**Comparing maximum gap near the Fermi level and change in volume per atom across point defects in crystals that contain carbon**

This table lists the maximum gap near the Fermi level and change in volume per atom of 10 point defects in crystals that contain carbon. The values were calculated with r2SCAN in the unnamed plane-wave code.

| crystal | crystal structure | defect | max. gap near the Fermi level (eV) | change in volume (%) |
|---|---|---|---|---|
| CuCSN | R3m | 12.5% Cd | 1.5 | 4.91 |
| CN | Pnnm | Ga-doped, cell of 64 atoms | 2.9 | 3.44 |
| Si3C5 | P-43m | Ge-doped, cell of 64 atoms | 1.1 | 2.61 |
| HfSiC2 | P6_3mc | Sb-doped, +0.8% biaxial strain in the (0001) plane, cell of 32 atoms | 0.6 | 1.39 |
| CaZnC2O6 | R-3 | Al-doped, cell of 40 atoms | 4.4 | 1.00 |
| SiC | R-3m | 7.14% Ga | 0.4 | 0.89 |
| SnC | P6_3mc | B-doped, cell of 36 atoms | 0.8 | 0.81 |
| CuBC4N4 | P-43m | Ga-doped, cell of 40 atoms | 2.5 | −0.67 |
| Sc4C3 | R-3m | 8.33% N | 0.4 | −0.80 |
| LaCO | C2/m | Y-doped, cell of 24 atoms | 3.4 | −2.35 |

In this table, the maximum gap near the Fermi level and the change in volume per atom are not clearly related. A mean change in volume per atom of 2.56 % is found for the 3 crystals that contain nitrogen. The remaining crystals give a mean of 0.51 %.